For 13 point defects in crystals that contain titanium, the distance to the site's neighbours and change in volume per atom were calculated with r2SCAN using VASP, and the results are collected in the following table.

\begin{tabular}{lrrrr}
\hline
crystal & crystal structure & defect & mean distance to neighbours (Å) & change in volume (\%) \\
\hline
Ti & hcp & 5.56\% Sr & 3.069 & 5.200 \\
Ti3Au & Pm-3n & 12.5\% Ag & 2.860 & 0.186 \\
TiSiGe & Fdd2 & 25\% Zr & 2.810 & 4.312 \\
Zr2TiPdSi4 & Pm & 12.5\% Ga & 2.758 & 0.553 \\
Zr3TiN4 & P4/mmm & Cl-doped, cell of 32 atoms & 2.502 & 3.385 \\
TiTaCN & R3m & Se-doped, cell of 28 atoms & 2.496 & 5.254 \\
Ti2Ta2NbC5 & R3m & 6.67\% N & 2.297 & -0.045 \\
TiSiC2 & R3m & 7.14\% P & 2.283 & 3.949 \\
Ti4CN3 & R-3m & 8.33\% O & 2.200 & 0.265 \\
TiH2 & I4/mmm & 25\% O & 2.169 & 11.501 \\
Ti2NbN3 & Pmmm & 16.7\% C & 2.138 & 0.968 \\
Ti2O & CdI2 type & 25\% N & 2.101 & 0.330 \\
Ti3N2O3 & Cm & 8.33\% Nb & 2.034 & 1.041 \\
\hline
\end{tabular}

The distance to the site's neighbours does not follow the change in volume per atom in any evident way here. Of all the entries, Ti3N2O3 with 8.33% Nb shows the smallest distance to the site's neighbours and Ti with 5.56% Sr the largest, with values of 2.034 Å and 3.069 Å respectively.